# Survey of crystals that contain germanium: density, Young's modulus and volume per atom

The table lists the density, Young's modulus and volume per atom of 10 crystals that contain germanium, all calculated with GFN1-xTB in tblite.

```
crystal     structure  density (g/cm³)  Young's modulus (GPa)  volume per atom (Å³)
SiGe2Sn3         P3m1              5.2                  59.79                28.017
SiGe4Sn3        P-43m              5.3                  64.96                26.669
Si7GeSn4           Cm              4.1                  74.25                25.291
Si3Ge3Sn2        P2_1              4.5                  75.43                25.033
Si4Ge6SnPb         P1              4.8                  83.69                25.128
Si4Ge6SnPb         Cm              4.8                  83.80                25.043
Si4Ge7Sn           Cm              4.3                  87.58                24.067
SiGe            P-6m2              3.6                  96.54                23.181
ZrSi4GeN8       F-43m              4.7                 251.59                 9.767
ZrSi4GeN8        C2/m              4.8                 341.99                 9.640
```

The highest Young's modulus belongs to ZrSi4GeN8 (C2/m) (341.99 GPa), the lowest Young's modulus to SiGe2Sn3 (59.79 GPa). The Young's modulus and the volume per atom tend to move in opposite directions: a higher Young's modulus usually comes with a smaller volume per atom. Si4Ge6SnPb (P1) and Si3Ge3Sn2 go against the tendency. With 83.69 GPa against 75.43 GPa, the Young's modulus of Si4Ge6SnPb (P1) is higher, while its volume per atom, 25.128 Å³, is larger than that of Si3Ge3Sn2, 25.033 Å³. Among the 7 crystals that contain tin, the mean Young's modulus is 75.64 GPa. The other crystals give a mean of 230.04 GPa. Whether every crystal here can actually be made is not answered by these calculations. Some are known only on paper.